For each of 6 crystals that contain molybdenum, the table shows the Fermi velocity and density of states near the Fermi level. These are calculated values (vdW-DF2, SIESTA 5.4.2). All structures had been relaxed with LDA before these calculations.

```
crystal,mean Fermi velocity (×10⁵ m/s),DOS within 0.2 eV of the Fermi level (states/eV per atom)
ZrMoCN (P3m1),3.663,0.38
MoN (NiAs type),6.959,0.47
MoAs (NiAs type),5.270,0.50
HfMoCN (P3m1),3.962,0.34
TiMoCN (P3m1),3.007,0.50
MoP (NiAs type),5.947,0.43
```

Knowing the Fermi velocity of a crystal in this table says little about its density of states near the Fermi level. The highest Fermi velocity belongs to MoN (6.959 ×10⁵ m/s), the lowest Fermi velocity to TiMoCN (3.007 ×10⁵ m/s). Here is a series in which a single element moves down its group: MoN 6.959 ×10⁵ m/s, MoP 5.947 ×10⁵ m/s, MoAs 5.270 ×10⁵ m/s. The Fermi velocity goes down at every step.